The following table gathers 6 crystals with the antifluorite structure, together with their density, formation energy and volume per atom as calculated at the r2SCAN+D3(BJ)-ATM level in the unnamed plane-wave code. Only the mean atomic mass stands apart here, as it is obtained from the formula and not from the calculations.

| crystal | density (g/cm³) | formation energy (eV/atom) | volume per atom (Å³) | mean atomic mass (u) |
|---|---|---|---|---|
| Ag2Sn | 8.32 | 0.189 | 22.26 | 111.48 |
| In2Sn | 6.37 | 0.062 | 30.28 | 116.12 |
| Al2Sn | 3.97 | 0.401 | 24.06 | 57.56 |
| Mg2Sn | 3.65 | −0.262 | 25.38 | 55.77 |
| K2O | 2.47 | −1.224 | 21.08 | 31.40 |
| Li2O | 2.11 | −2.040 | 7.82 | 9.96 |

As for the volume per atom, the two ends of the range are marked by In2Sn with 30.28 Å³ and by Li2O with 7.82 Å³. If you plot the volume per atom against the mean atomic mass, most points follow a rising trend, so a higher mean atomic mass usually means a larger volume per atom. Contrary to this tendency, Ag2Sn has a higher mean atomic mass than Mg2Sn (111.48 u against 55.77 u), while its volume per atom is smaller (22.26 Å³ against 25.38 Å³).